Calculated formation energy, volume per atom and density of crystals of space group R3m

Below are formation energy, volume per atom and density for 11 crystals of space group R3m. These are calculated values, obtained with PET-OMAD-S+D3(BJ) in UPET. Mean atomic masses are given from the formula and are not calculation results.

| crystal | formation energy (eV/atom) | volume per atom (Å³) | mean atomic mass (u) | density (g/cm³) |
|---|---|---|---|---|
| HfSiC2 | 0.000 | 12.786 | 57.6 | 7.49 |
| As2Te2Se | -0.046 | 23.923 | 96.8 | 6.72 |
| Hg5Te2Se2S | -0.094 | 29.277 | 144.8 | 8.21 |
| Zn4PbTe5 | -0.227 | 29.782 | 110.7 | 6.17 |
| BiSb3S6 | -0.401 | 22.739 | 76.7 | 5.60 |
| Cd5Te2Se2S | -0.407 | 28.736 | 100.7 | 5.82 |
| Zn5Te2Se2S | -0.498 | 23.107 | 77.2 | 5.55 |
| Cd5TeS4 | -0.559 | 25.618 | 81.8 | 5.30 |
| ZnCdSeS | -0.640 | 22.808 | 72.2 | 5.26 |
| ScSbSe3 | -0.950 | 23.318 | 80.7 | 5.75 |
| Y2Sc3Al2N7 | -1.825 | 10.936 | 33.2 | 5.04 |

Zn4PbTe5 and Y2Sc3Al2N7 mark the two ends of the volume per atom range. The value is 29.782 Å³ for Zn4PbTe5 and 10.936 Å³ for Y2Sc3Al2N7. The volume per atom and the mean atomic mass tend to increase together in this table. An exception: Zn4PbTe5 has a larger volume per atom than Hg5Te2Se2S (29.782 Å³ against 29.277 Å³), yet its mean atomic mass of 110.7 u is lower than the 144.8 u of Hg5Te2Se2S. The mean volume per atom is 26.741 Å³ for crystals that contain tellurium, of which there are 6. For the rest it is 18.517 Å³. Down the group, with only one element changed, the volume per atom rises steadily: Zn5Te2Se2S 23.107 Å³, Cd5Te2Se2S 28.736 Å³, Hg5Te2Se2S 29.277 Å³.